Ionisation energy, electron affinity and minimum direct gap of films that contain tellurium

Below are 11 films that contain tellurium. Their ionisation energy, electron affinity and minimum direct gap were calculated using MS2 as implemented in VASP. All structures were relaxed with PBE before these calculations.

| crystal | crystal structure | film | ionisation energy (eV) | electron affinity (eV) | minimum direct gap (eV) |
|---|---|---|---|---|---|
| GeTe(11-20) | R3m | 10.6 Å | 5.00 | 4.3 | 0.690 |
| GeSnTeSe(11-20) | R3m | 8.5 Å | 4.90 | 4.1 | 0.884 |
| Cd3TeSe2(110) | – | 13 Å, Te at the surface | 5.41 | 4.3 | 1.101 |
| Ge2TeS(010) | Cm | 8.1 Å | 5.11 | 4.1 | 1.196 |
| NaScTeS(11-20) | R3m | 6.0 Å | 4.78 | 3.5 | 1.268 |
| CdTe(110) | zinc blende | 11.7 Å | 5.42 | 3.9 | 1.488 |
| MgTe(10-10) | NiAs type | 18.3 Å | 5.89 | 4.5 | 1.617 |
| NaAuTe(11-20) | P6_3/mmc | 7.1 Å | 5.25 | 3.6 | 1.692 |
| Cd2TeSe(11-20) | P3m1 | 9.1 Å | 5.75 | 4.0 | 1.724 |
| MgZnCd2Te4(010) | Cm | 11.5 Å | 5.55 | 3.7 | 1.854 |
| TeO2(010) | P2_12_12_1 | 10.2 Å | 5.98 | 3.0 | 3.107 |

The ionisation energy generally follows the minimum direct gap: where one is larger, the other is usually higher. The tendency does not hold for NaScTeS(11-20) against GeTe(11-20): the minimum direct gap is larger for NaScTeS(11-20) (1.268 eV against 0.690 eV), whereas its ionisation energy is lower (4.78 eV against 5.00 eV). The mean ionisation energy is 5.00 eV for the 3 crystals that contain germanium and 5.50 eV for the others. The ionisation energy ranges from 4.78 eV for NaScTeS(11-20) to 5.98 eV for TeO2(010).